# Minimum direct gap and effective electron mass in sheets that contain selenium, calculated values

Values of minimum direct gap and effective electron mass for 9 sheets that contain selenium. They were calculated in CP2K 2026.2 with optB88-vdW. Structures were relaxed with PBE+D3(BJ) before these calculations.

```
crystal	form	minimum direct gap (eV)	electron mass (mₑ)
BiSbTe2Se	2 layers	0.44	0.106
Bi2Sb2Te4SeS	2 layers	0.48	0.117
Ga2TeSe	3 layers	0.57	0.137
HfSn2Se6	single layer	0.87	0.422
WMoTeSe3	2 layers	0.90	0.537
GaInTeSe	2 layers	0.91	0.160
In3Se2S	2 layers	1.14	0.170
WMoSe4	3 layers	1.23	0.709
WMo2Se4S2	single layer	1.63	0.595
```

The largest minimum direct gap is that of WMo2Se4S2, at 1.63 eV. The smallest minimum direct gap is that of BiSbTe2Se, at 0.44 eV. Effective electron mass and minimum direct gap tend to rise together. Where the effective electron mass is larger, the minimum direct gap is mostly larger. Compare HfSn2Se6 with GaInTeSe. HfSn2Se6 has the larger effective electron mass (0.422 mₑ against 0.160 mₑ), but its minimum direct gap is smaller (0.87 eV against 0.91 eV). Split the table by whether the crystals contain tellurium. The 5 that do have a mean minimum direct gap of 0.66 eV. The others average 1.22 eV.